Calculations with PBE in the unnamed code were carried out for 10 crystals of four elements, and the resulting elastic constant C33, band gap and elastic constant C12 are tabulated below.

| crystal | C33 (GPa) | band gap (eV) | C12 (GPa) |
|---|---|---|---|
| Al6As3P2N (P31m) | 175.47 | 0.718 | 56.31 |
| Y2ScGaN4 (R-3m) | 343.88 | 0.630 | 124.19 |
| Zn2Hg2SeS3 (P3m1) | 108.59 | 0.000 | 40.40 |
| AlGaIn2P4 (P3m1) | 145.98 | 0.678 | 44.88 |
| TaAlWC (R3m) | 341.69 | 0.000 | 98.77 |
| Cs2ZrBr2F4 (P4/mmm) | 14.38 | 0.000 | 13.75 |
| YNbBe2Si2 (P-3m1) | 202.33 | 0.000 | 66.01 |
| Al2Ga3AsP4 (R3m) | 156.40 | 1.333 | 44.80 |
| CdSn2Te2Se (P3m1) | 52.07 | 0.000 | 32.10 |
| CsAu3PCl (P3m1) | 8.62 | 0.586 | 11.91 |

Of the crystals listed, Y2ScGaN4 has the highest elastic constant C12 (124.19 GPa), while CsAu3PCl has the lowest elastic constant C12 (11.91 GPa). On the whole, a higher elastic constant C12 is accompanied by a higher elastic constant C33, though some exceptions occur. An exception to this is found in AlGaIn2P4 and Al2Ga3AsP4. The elastic constant C12 of AlGaIn2P4 is higher (44.88 GPa against 44.80 GPa), yet its elastic constant C33 is lower, at 145.98 GPa compared with 156.40 GPa.